The longitudinal speed of sound, transverse speed of sound and lattice parameter c given here for 7 crystals of the NiAs type were calculated, with MACE-MPA-0 as the method and MACE as the code. No calculation was needed for the mean atomic mass, which is given by the formula.

```
crystal  longitudinal speed of sound (km/s)  mean atomic mass (u)  transverse speed of sound (km/s)  c (Å)
AlRu                                   5.94                    64                             3.050   7.76
GaP                                    5.19                    50                             2.454   6.16
NiS                                    5.56                    45                             2.256   5.30
NiTe                                   4.12                    93                             2.069   5.35
SmGd                                   3.05                   154                             1.763  11.61
NiSe                                   4.40                    69                             1.735   5.26
CdTe                                   3.01                   120                             1.156   7.15
```

AlRu has the highest transverse speed of sound in the table, 3.050 km/s, and CdTe the lowest, 1.156 km/s. The longitudinal speed of sound and the transverse speed of sound broadly follow each other in this table: where one is higher, the other is mostly higher. An example that does not fit is NiS, whose longitudinal speed of sound (5.56 km/s) is higher than that of GaP (5.19 km/s), although its transverse speed of sound (2.256 km/s) is lower than that of GaP (2.454 km/s). Down one group (NiS 2.256 km/s, NiSe 1.735 km/s, NiTe 2.069 km/s), the transverse speed of sound changes direction at least once.